The table lists the volume per atom, formation energy and maximum atomic spin moment of 13 crystals that contain gallium, calculated with PBE in VASP 6.6.1. The mean atomic mass in the table is fixed by the formula of each crystal, so no calculation is needed for it.

```
crystal               mean atomic mass (u)  volume per atom (Å³)  formation energy (eV/atom)  max. spin moment of an atom (μB)
YGaCo (Pnma)                            73                 17.85                       -0.50                               0.0
Zr6Ga7Co8Ni8 (Fm-3m)                    68                 13.62                       -0.47                               0.0
Sc2Ga9Co3 (Cmcm)                        64                 15.08                       -0.45                               0.0
ZrHf2Ga6Co2 (Pmmn)                      89                 16.06                       -0.45                               0.7
ScGa8Ni4 (I4/mmm)                       64                 14.31                       -0.40                               0.0
LaGa6Co2Ru (Cmcm)                       78                 17.91                       -0.33                               0.5
Lu2Mn5Ga9 (I4/mmm)                      78                 15.88                       -0.26                               3.2
VGa4Co2Ni13 (P4/mmm)                    61                 11.37                       -0.26                               1.3
YGa2Fe3 (P6/mmm)                        66                 15.51                       -0.25                               2.0
VMnGa5 (Cmmm)                           65                 15.26                       -0.17                               2.5
V6Mn7Ga13 (R-3m)                        61                 14.05                       -0.14                               1.6
GaFe2Cu2Ag3 (Pmmm)                      79                 14.72                        0.24                               2.7
Cr3Ga9C5 (Amm2)                         50                 13.75                        0.54                               1.7
```

As a tendency, a larger maximum atomic spin moment goes with a higher formation energy. A few crystals may depart from it. The trend does not hold for Lu2Mn5Ga9 and Cr3Ga9C5. Although Lu2Mn5Ga9 has the larger maximum atomic spin moment, 3.2 μB compared with 1.7 μB, its formation energy of -0.26 eV/atom is lower than that of Cr3Ga9C5, 0.54 eV/atom.